# Calculated formation energy, density and volume per atom for crystals of three elements

The table gives calculated values of the formation energy, density and volume per atom for 10 crystals of three elements. The calculations were done in VASP with PBEsol. The mean atomic mass in the table is not a result of the calculations. It follows directly from the formula of each crystal.

```
crystal           mean atomic mass (u)  formation energy (eV/atom)  density (g/cm³)  volume per atom (Å³)
YSc5N6 (P-3m1)                      33                     -2.0284             4.71                11.688
Nb3CN2 (P-6m2)                      53                     -1.0259             8.15                10.829
MgMoN2 (P3m1)                       37                     -0.6994             6.28                 9.798
Fe3NiB2 (Fmm2)                      41                     -0.3366             7.92                 8.661
W2Si3Ge (Aem2)                      87                     -0.3221            10.56                13.751
SrAl2In2 (Imm2)                     74                     -0.2394             4.96                24.867
Ti2CoCu (Pm)                        55                     -0.2283             6.86                13.207
Zn2Cu3Pd (P-3m1)                    71                     -0.1619             9.39                12.613
Si7Sn3C2 (Cm)                       48                      0.3101             4.44                17.975
GaAs2N3 (P3m1)                      44                      0.3191             4.63                15.648
```

The formation energy ranges from -2.0284 eV/atom for YSc5N6 up to 0.3191 eV/atom for GaAs2N3. The formation energy and the volume per atom seem to follow each other: in most cases, a crystal with a higher formation energy also has a larger volume per atom. Fe3NiB2 departs from this tendency: its formation energy is higher than that of YSc5N6 (-0.3366 eV/atom against -2.0284 eV/atom), yet its volume per atom is smaller (8.661 Å³ against 11.688 Å³). The 4 crystals that contain nitrogen have a mean formation energy of -0.8587 eV/atom, while the others have a mean formation energy of -0.1630 eV/atom.